Films with (11-20) faces: band gap, electron affinity and ionisation energy

Here are 12 films with (11-20) faces with their band gap, electron affinity and ionisation energy. These values come from HSE06@PBE calculations run in GPAW 26.7.0. Before these calculations, the structures had been relaxed with a different method, PBEsol.

| crystal | crystal structure | film | band gap (eV) | electron affinity (eV) | ionisation energy (eV) |
|---|---|---|---|---|---|
| KLuF4(11-20) | R-3m | 5.8 Å | 8.81 | 1.7 | 10.5 |
| MgCd2O3(11-20) | P3m1 | 6.9 Å | 2.36 | 4.5 | 6.9 |
| GaAlN2(11-20) | P3m1 | 6.3 Å | 3.52 | 3.2 | 6.8 |
| MgBeO2(11-20) | P3m1 | 10.5 Å | 5.03 | 1.6 | 6.6 |
| ZnCdHgS3(11-20) | P3m1 | 8.0 Å | 2.43 | 4.2 | 6.6 |
| Ag2IBr(11-20) | R3m | 4.5 Å | 3.24 | 3.1 | 6.3 |
| Al3Ga5In2N10(11-20) | – | 8 Å, In at the surface | 2.52 | 3.8 | 6.3 |
| Zn3Te2Se(11-20) | P3m1 | 8.4 Å | 2.61 | 3.2 | 5.9 |
| GaInP2(11-20) | R3m | 8.0 Å | 1.96 | 3.7 | 5.7 |
| Cd4AsPCl2(11-20) | – | 9 Å, As at the surface | 1.59 | 4.0 | 5.6 |
| LaYO3(11-20) | P3m1 | 3.8 Å | 4.30 | 1.2 | 5.5 |
| NaSbTeSe(11-20) | R3m | 4.2 Å | 2.25 | 2.7 | 4.9 |

There is a general tendency for the electron affinity to be smaller when the band gap is larger, but it is a tendency, not a strict rule. ZnCdHgS3(11-20) and GaInP2(11-20) go against the trend. The band gap is larger for ZnCdHgS3(11-20) (2.43 eV versus 1.96 eV), but the electron affinity of ZnCdHgS3(11-20) (4.2 eV) is larger than that of GaInP2(11-20) (3.7 eV). In this set, KLuF4(11-20) has the largest band gap, 8.81 eV, and Cd4AsPCl2(11-20) the smallest, 1.59 eV.